We calculated the band gap and formation energy of 9 crystals of space group P-1 with PBE as implemented in VASP 6.6.1, and the values are collected in the table. The mean atomic mass column was determined from the composition alone and did not depend on the calculations.

| crystal | band gap (eV) | mean atomic mass (u) | formation energy (eV/atom) |
|---|---|---|---|
| HfWO4 | 0.0 | 71.05 | −2.4933 |
| ScAlBr4Cl2 | 2.1 | 57.81 | −1.4941 |
| In2PO5 | 2.0 | 42.58 | −1.8629 |
| HfSi2SnO8 | 2.6 | 40.11 | −2.4906 |
| V4AgBiO12 | 1.5 | 39.59 | −2.0449 |
| NaTaH3O | 0.0 | 37.16 | −0.6555 |
| NbAgH3O | 0.0 | 36.63 | −0.3739 |
| NaNbH3O | 0.0 | 22.49 | −0.6035 |
| NaVH3O | 0.0 | 15.49 | −0.5524 |

Among these crystals, the formation energy reached its maximum of −0.3739 eV/atom for NbAgH3O and its minimum of −2.4933 eV/atom for HfWO4. The mean atomic mass tended to be lower where the formation energy was higher, with some exceptions.

An exception was ScAlBr4Cl2, whose formation energy of −1.4941 eV/atom exceeded the −2.4906 eV/atom of HfSi2SnO8, while its mean atomic mass of 57.81 u was higher than the 40.11 u of HfSi2SnO8. Replacing one element by the next one down its group lowered the formation energy at every step: NaVH3O −0.5524 eV/atom, NaNbH3O −0.6035 eV/atom, NaTaH3O −0.6555 eV/atom. Although the formation energy of HfWO4 (−2.4933 eV/atom) was close to that of HfSi2SnO8 (−2.4906 eV/atom), the mean atomic mass differed markedly, at 71.05 u against 40.11 u. The 4 crystals that contain hydrogen had a mean formation energy of −0.5463 eV/atom, compared with −2.0772 eV/atom for the remainder.